## Densities of states near the Fermi level across crystals that contain vanadium

I ran rVV10 calculations in VASP for 9 crystals that contain vanadium. The table gives their densities of states near the Fermi level. The crystal structures had been relaxed beforehand with PBEsol, a different method from the one used here. The mean atomic mass is not a result of the calculations. It follows from the formula.

| crystal | structure | DOS within 0.2 eV of the Fermi level (states/eV per atom) | mean atomic mass (u) |
|---|---|---|---|
| V4Zn5 | I4/mmm | 0.685 | 59 |
| TiVSi4 | Amm2 | 0.501 | 35 |
| ScVSiGe | Pmc2_1 | 0.403 | 49 |
| TiTa2VC4 | Pmmm | 0.380 | 64 |
| Ta2VC3 | Immm | 0.433 | 75 |
| TaVCN | R3m | 0.426 | 64 |
| VGeSn | Fdd2 | 0.677 | 81 |
| ZrHfV2N4 | P4/mmm | 0.680 | 53 |
| VSi2 | P6_422 | 0.581 | 36 |

The highest density of states near the Fermi level belongs to V4Zn5, with 0.685 states/eV per atom. The lowest belongs to TiTa2VC4, with 0.380 states/eV per atom. Sorting by mean atomic mass doesn't bring the density of states near the Fermi level into any clear order. The 3 crystals that contain tantalum have a mean density of states near the Fermi level of 0.413 states/eV per atom. The others average 0.588 states/eV per atom.